**Results for crystals of three elements: minimum direct gaps**

For 17 crystals of three elements, the table gives the minimum direct gaps as calculated with PBEsol in FLEUR MaX-R8.1. The geometries come from an earlier relaxation with r2SCAN. The column of mean atomic mass follows from the chemical formula and was not calculated.

```
crystal                    minimum direct gap (eV)  mean atomic mass (u)
GaInP2 (R3m)                                   0.6                 61.62
HfAlAu (half-Heusler)                          0.7                134.15
Ga3AlAs4 (P-43m)                               0.7                 66.98
BaZrN2 (P4/nmm)                                1.0                 64.14
Ge3SnO8 (C2/m)                                 1.3                 38.72
Bi2SeO2 (I4/mmm)                               1.3                105.79
GeSnO4 (Pnc2)                                  1.4                 42.56
ScIn2N3 (Cmc2_1)                               1.6                 52.77
AlAgS2 (P6_3/mmc)                              1.7                 49.74
PbHCl (P4/nmm)                                 2.2                 81.22
ScAlO3 (cubic perovskite)                      2.3                 23.99
CsHgF3 (cubic perovskite)                      2.6                 78.10
KYS2 (R-3m)                                    2.9                 48.03
Sc2Si2O7 (Fd-3m)                               3.8                 23.46
ScAlO3 (C2/c)                                  4.0                 23.99
MgSiO3 (Cmcm)                                  5.0                 20.08
LiAlO2 (R-3m)                                  6.6                 16.48
```

No crystal here exceeds LiAlO2 in minimum direct gap, and none falls below GaInP2. In most cases, where the minimum direct gap is larger, the mean atomic mass is lower.

The tendency does not hold for CsHgF3 and Ge3SnO8. Although CsHgF3 has a larger minimum direct gap (2.6 eV, compared with 1.3 eV), its mean atomic mass is higher: 78.10 u against 38.72 u. A mean minimum direct gap of 3.2 eV is found for the 8 crystals that contain oxygen, compared with 1.6 eV for the rest.